Calculated density of states near the Fermi level and net spin moment per atom for crystals of three elements

This table holds density of states near the Fermi level and net spin moment per atom of 15 crystals of three elements. Each value is an AM05 result from SIESTA. These calculations used structures already relaxed with PBEsol.

```
crystal,DOS within 0.2 eV of the Fermi level (states/eV per atom),net moment per atom (μB)
La2FeO4 (I4/mmm),0.330,0.4
HfVO4 (R-3m),0.490,0.2
KFe2As2 (I4/mmm),0.867,0.3
CaRuO3 (I4/mcm),0.793,0.0
NaFe2Sb2 (I4/mmm),0.493,0.8
TiCoGe (P-62m),0.832,0.0
FeCo2Ni (I4/mmm),1.001,1.6
RuPbO3 (I4/mcm),0.757,0.2
Nb2CoCu (P4/mmm),0.917,0.4
V2AlFe3 (P4/mmm),0.852,0.1
Fe2SiGe (P2_1),0.931,0.5
LaVO3 (R-3c),0.571,0.4
MnFeTe2 (P-3m1),0.556,1.2
Fe2Ni3Pt3 (P4mm),0.885,1.1
Fe5Ni2Pt3 (P4/mmm),0.744,1.6
```

The density of states near the Fermi level ranges from 0.330 states/eV per atom for La2FeO4 to 1.001 states/eV per atom for FeCo2Ni. Here the density of states near the Fermi level varies without a clear connection to the net spin moment per atom. Split the table into the 3 crystals that contain cobalt and the rest. The mean density of states near the Fermi level is 0.917 states/eV per atom in the first group and 0.689 states/eV per atom in the second.